Calculated density and volume per atom of crystals that contain silicon

The table lists the density and volume per atom of 11 crystals that contain silicon, which we calculate with PBE in the unnamed code. We add the mean atomic mass from the formula. It is not a result of the calculations.

| crystal | density (g/cm³) | volume per atom (Å³) | mean atomic mass (u) |
|---|---|---|---|
| Si3B (Cu3Au type) | 3.2 | 12.26 | 24 |
| HfSi3O2 (C2/m) | 5.7 | 14.26 | 49 |
| Zn2SiN (P6/mmm) | 4.5 | 15.77 | 43 |
| WSi4 (Amm2) | 6.4 | 15.31 | 59 |
| Si7B (P-43m) | 2.4 | 18.23 | 26 |
| SiO2 (P3_221) | 2.5 | 13.36 | 20 |
| Ti2SiSe2 (P6/mmm) | 3.4 | 27.72 | 56 |
| Al3NiSi (P4mm) | 3.1 | 17.82 | 34 |
| MgSi3N (Cmmm) | 2.1 | 19.83 | 25 |
| WSiB3 (P6/mmm) | 6.6 | 12.32 | 49 |
| ZrWSi (I4mm) | 9.7 | 17.23 | 101 |

The density is highest for ZrWSi, at 9.7 g/cm³, and lowest for MgSi3N, at 2.1 g/cm³. Crystals with a higher density mostly have a higher mean atomic mass as well. Si3B and Si7B go against this tendency: Si3B has the higher density (3.2 g/cm³ against 2.4 g/cm³), yet its mean atomic mass is lower, 24 u against 26 u. The volume per atom of Si7B is 18.23 Å³, while that of Si3B is 12.26 Å³. This difference outweighs the heavier atoms of Si7B and makes it the less dense crystal. For the remaining crystals the mean density is 3.4 g/cm³, while for the 3 that contain tungsten it is 7.6 g/cm³.